**Listing of maximum atomic spin moment, substitution energy, distance to the site's neighbours and maximum gap near the Fermi level for point defects in crystals that contain bismuth**

The maximum atomic spin moment, substitution energy, distance to the site's neighbours and maximum gap near the Fermi level of 7 point defects in crystals that contain bismuth follow, all computed in VASP with PBE+D3(BJ).

```
crystal,crystal structure,defect,max. spin moment of an atom (μB),substitution energy (eV),mean distance to neighbours (Å),max. gap near the Fermi level (eV)
MnBi2Te4,R-3m,"Pb-doped, cell of 28 atoms",4.2,-0.3,3.128,0.48
BiSCl,Pnma,"Sb-doped, cell of 24 atoms",0.2,2.3,2.998,0.93
BiSbTe3,R3m,"Ti-doped, cell of 35 atoms",0.7,-0.5,2.851,0.36
BiSBr,Pnma,"Sn-doped, cell of 24 atoms",0.3,0.7,2.747,1.17
BiSbSe2I2,Pmn2_1,"P-doped, cell of 24 atoms",0.1,1.8,2.660,1.05
BiSbBr6,R3,"Si-doped, cell of 32 atoms",0.3,1.5,2.576,1.14
BiIO,P4/nmm,"Ti-doped, cell of 24 atoms",0.8,-2.0,2.022,1.54
```

The highest substitution energy belongs to Sb-doped BiSCl (2.3 eV), the lowest to Ti-doped BiIO (−2.0 eV). Sorting by substitution energy roughly reverses the order by maximum atomic spin moment: the higher the substitution energy, the smaller the maximum atomic spin moment, on the whole. Not every pair follows the rule. The substitution energy of Pb-doped MnBi2Te4 is higher than that of Ti-doped BiSbTe3, −0.3 eV against −0.5 eV, yet its maximum atomic spin moment, 4.2 μB, is larger than that of Ti-doped BiSbTe3, 0.7 μB.